The mean nearest-neighbour distance, formation energy, minimum direct gap and density of 8 crystals that contain chlorine are given below. These values come from calculations with TPSS in VASP.

```
crystal      structure  mean nearest-neighbour distance (Å)  formation energy (eV/atom)  minimum direct gap (eV)  density (g/cm³)
Li6NCl3          P-3m1                                 2.27                      -1.288                     2.22              1.9
K2PtCl6          Fm-3m                                 2.62                      -1.226                     2.07              3.1
BaSrCl4         P4/mmm                                 3.09                      -2.595                     5.54              3.2
Cs3SbAsCl9        P3m1                                 2.80                      -1.414                     2.71              3.1
NaLiCl2         P4/mmm                                 2.72                      -1.822                     5.72              2.1
CsRbAgAsCl6      F-43m                                 2.78                      -1.199                     2.41              3.5
CsRbAgBiCl6      F-43m                                 2.95                      -1.350                     2.88              3.8
CsRbAgSbCl6      F-43m                                 2.90                      -1.292                     2.46              3.5
```

The largest minimum direct gap in the table belongs to NaLiCl2, at 5.72 eV. The smallest belongs to K2PtCl6, at 2.07 eV. Compare any two crystals in the table. In most cases, the one with the higher formation energy has the smaller minimum direct gap. An exception to the trend: NaLiCl2 has a higher formation energy than BaSrCl4 (-1.822 eV/atom against -2.595 eV/atom), but a larger minimum direct gap (5.72 eV against 5.54 eV).